# Results for crystals of space group F-43m that contain indium: volume per atom, transverse speed of sound, maximum zone-centre phonon frequency without LO shift and formation energy

We have now completed PET-MAD-S 1.6 calculations in UPET 0.3.1 for 6 crystals of space group F-43m that contain indium, and the table below gives the resulting volume per atom, transverse speed of sound, maximum zone-centre phonon frequency without LO shift and formation energy for each of them.

```
crystal,volume per atom (Å³),transverse speed of sound (km/s),"max. phonon at Γ, no LO shift (cm⁻¹)",formation energy (eV/atom)
InBH4S,9.91,0.697,2359.61,0.1507
InCu4Sn,14.95,1.838,270.47,0.0527
CaLiIn2,23.82,0.983,250.87,-0.3851
LiInPtSn,18.01,1.298,288.11,-0.4862
Ta4InTe4Se4,26.74,1.335,232.99,-0.6747
In5AuS8,22.80,2.015,360.85,-0.7016
```

The table suggests that a higher transverse speed of sound goes, more often than not, with a lower formation energy. The comparison between InCu4Sn and LiInPtSn runs the other way. Although the transverse speed of sound of InCu4Sn is higher, at 1.838 km/s against 1.298 km/s, its formation energy is higher, at 0.0527 eV/atom against −0.4862 eV/atom. The highest transverse speed of sound in the table belongs to In5AuS8 (2.015 km/s), and the lowest to InBH4S (0.697 km/s).